**On the mean nearest-neighbour distance, maximum atomic spin moment and formation energy of crystals that contain copper**

Calculations with PBE in VASP 6.6.1 gave the mean nearest-neighbour distance, maximum atomic spin moment and formation energy of 9 crystals that contain copper, which are collected in the table below.

\begin{tabular}{lrrrr}
\hline
crystal & structure & mean nearest-neighbour distance (Å) & max. spin moment of an atom (μB) & formation energy (eV/atom) \\
\hline
MnCu2SnSe2S2 & Fmm2 & 2.38 & 4.11 & -0.37 \\
MnCuHg2 & P4/mmm & 2.83 & 3.82 & 0.25 \\
Mn3Al6NiCu2 & P2/m & 2.56 & 2.16 & -0.33 \\
AlCo2Cu & P4/mmm & 2.46 & 0.66 & -0.12 \\
Mg2CuO3 & Immm & 2.12 & 0.58 & -1.93 \\
Mg5Cu2O7 & I4/mmm & 2.10 & 0.49 & -2.07 \\
Ni5Cu3 & I4/mmm & 2.51 & 0.43 & 0.04 \\
La2CuRuSb4 & P-4m2 & 2.95 & 0.22 & -0.63 \\
CuGeO2 & P3m1 & 1.96 & 0.17 & -0.67 \\
\hline
\end{tabular}

No crystal in the table exceeded MnCuHg2 in formation energy (0.25 eV/atom), and none fell below Mg5Cu2O7 (-2.07 eV/atom). The table showed a tendency for the mean nearest-neighbour distance to be larger in crystals where the formation energy was higher. Compared with La2CuRuSb4, AlCo2Cu had a higher formation energy, -0.12 eV/atom against -0.63 eV/atom, and yet a smaller mean nearest-neighbour distance, 2.46 Å against 2.95 Å, contrary to the tendency. The 3 crystals that contain oxygen had a mean formation energy of -1.56 eV/atom, compared with -0.19 eV/atom for the others.